## Table of density of states near the Fermi level and Fermi velocity for crystals of space group R-3m

We computed the density of states near the Fermi level and Fermi velocity of 12 crystals of space group R-3m at the WC level in Quantum ESPRESSO 7.5, and the table gathers the values. We used structures that had previously been relaxed with PBEsol. The mean atomic mass needs no calculation beyond the formula of each crystal.

| crystal | DOS within 0.2 eV of the Fermi level (states/eV per atom) | mean atomic mass (u) | mean Fermi velocity (×10⁵ m/s) |
|---|---|---|---|
| NiMo | 1.2 | 77.3 | 4.2 |
| NaMoO2 | 0.3 | 37.7 | 6.5 |
| Ca2N | 0.3 | 31.4 | 4.6 |
| IrRu | 0.9 | 146.6 | 6.5 |
| NbW | 1.2 | 138.4 | 5.0 |
| CoCu | 1.0 | 61.2 | 3.6 |
| Pd3Pt | 2.0 | 128.6 | 3.0 |
| NiW | 1.1 | 121.3 | 4.3 |
| CoCu3 | 0.7 | 62.4 | 4.3 |
| Zr2CN | 0.3 | 52.1 | 8.2 |
| Ni3Pt | 1.6 | 92.8 | 2.7 |
| FeCo | 1.1 | 57.4 | 2.9 |

As a rule, though not a strict one, the density of states near the Fermi level decreases as the Fermi velocity increases. One exception is given by NbW and CoCu: the Fermi velocity is higher for NbW (5.0 ×10⁵ m/s) than for CoCu (3.6 ×10⁵ m/s), while the density of states near the Fermi level is higher for NbW (1.2 states/eV per atom) than for CoCu (1.0 states/eV per atom).